Ionisation energy, minimum direct gap and electron affinity for a set of films with (11-20) faces

The table lists 6 films with (11-20) faces with their ionisation energy, minimum direct gap and electron affinity. We calculate all values with WC in GPAW 26.7.0. The geometries are those relaxed with HSE06, not with the method used for the values.

| crystal | crystal structure | film | ionisation energy (eV) | minimum direct gap (eV) | electron affinity (eV) |
|---|---|---|---|---|---|
| CsIBr2(11-20) | R-3m | 12.8 Å | 5.9 | 2.061 | 4.0 |
| MgSnPbSe3(11-20) | P3m1 | 4.1 Å | 5.1 | 1.998 | 3.3 |
| MgZn2P2(11-20) | P-3m1 | 9.8 Å | 4.6 | 0.654 | 4.0 |
| AlBPN(11-20) | P3m1 | 6.3 Å | 5.3 | 1.859 | 3.5 |
| GaSiO3(11-20) | P-31m | 9.4 Å | 7.3 | 3.253 | 4.1 |
| GaBiTeO6(11-20) | P312 | 10.4 Å | 6.9 | 2.316 | 4.8 |

The table shows a trend. The minimum direct gap is usually larger in crystals whose ionisation energy is higher. An exception is AlBPN(11-20) against MgSnPbSe3(11-20): AlBPN(11-20) has the higher ionisation energy of the two (5.3 eV against 5.1 eV), yet its minimum direct gap of 1.859 eV is smaller than that of MgSnPbSe3(11-20) (1.998 eV). MgZn2P2(11-20) shows the smallest minimum direct gap, 0.654 eV. GaSiO3(11-20) shows the largest, 3.253 eV.